# Volume per atom and density of crystals of space group P4/mmm

PBE calculations in VASP 6.6.1 supply the volume per atom and density for the 14 crystals of space group P4/mmm of this table.

\begin{tabular}{lrr}
\hline
crystal & volume per atom (Å³) & density (g/cm³) \\
\hline
Si3Sb2Te & 44.8 & 2.81 \\
PtIr2 & 15.9 & 20.23 \\
Al2W2O & 19.8 & 7.35 \\
MgC & 11.0 & 2.75 \\
HgH2 & 15.0 & 7.46 \\
Si2C3 & 10.6 & 2.89 \\
AgSn2SeI3 & 45.3 & 4.21 \\
NdMo & 22.9 & 8.71 \\
LaTiH3 & 14.2 & 4.43 \\
Ca3Sn3N2 & 22.3 & 4.69 \\
Ti2OsB2 & 18.6 & 5.49 \\
NaLuSbH & 24.6 & 5.41 \\
RbGa3Te2 & 36.7 & 4.14 \\
RbGeN & 30.4 & 3.13 \\
\hline
\end{tabular}

The density and the volume per atom vary here without a clear connection. To obtain the density in g/cm³, divide the mean atomic mass in u by the volume per atom in Å³ and multiply by 1.6605. AgSn2SeI3 has the largest volume per atom in the table (45.3 Å³). The smallest belongs to Si2C3 (10.6 Å³). PBE tends to give slightly larger volumes than measured. The resulting densities are slightly too low.